Point defects in crystals that contain oxygen: maximum gap near the Fermi level and maximum atomic spin moment

The maximum gap near the Fermi level and maximum atomic spin moment of 7 point defects in crystals that contain oxygen were calculated with PBEsol, using SIESTA, and are collected in the table. The geometries used here come from relaxations with PBE.

| crystal | crystal structure | defect | max. gap near the Fermi level (eV) | max. spin moment of an atom (μB) |
|---|---|---|---|---|
| ZnAlInO4 | R3m | Al vacancy, cell of 48 atoms | 1.71 | 0.4 |
| SiSn3O8 | Cmmm | Sn vacancy (site 2 of 2), cell of 23 atoms | 0.94 | 0.6 |
| BaO2 | I4/mmm | Ba vacancy, cell of 23 atoms | 2.15 | 0.4 |
| SrWO4 | I4_1/a | Sr vacancy, cell of 23 atoms | 4.28 | 0.2 |
| SnSiO4 | C222_1 | N-doped, cell of 24 atoms | 1.37 | 0.8 |
| Zr3GeO8 | I-42m | Zr vacancy (8-fold site), cell of 23 atoms | 3.71 | 0.5 |
| Ta2O5 | Cmmm | N-doped, cell of 28 atoms | 0.99 | 0.7 |

Crystals with a larger maximum gap near the Fermi level mostly have a smaller maximum atomic spin moment. Compare N-doped SnSiO4 with the Sn vacancy in SiSn3O8: the maximum gap near the Fermi level is 1.37 eV and 0.94 eV respectively, so N-doped SnSiO4 has the larger maximum gap near the Fermi level, yet its maximum atomic spin moment is larger (0.8 μB against 0.6 μB).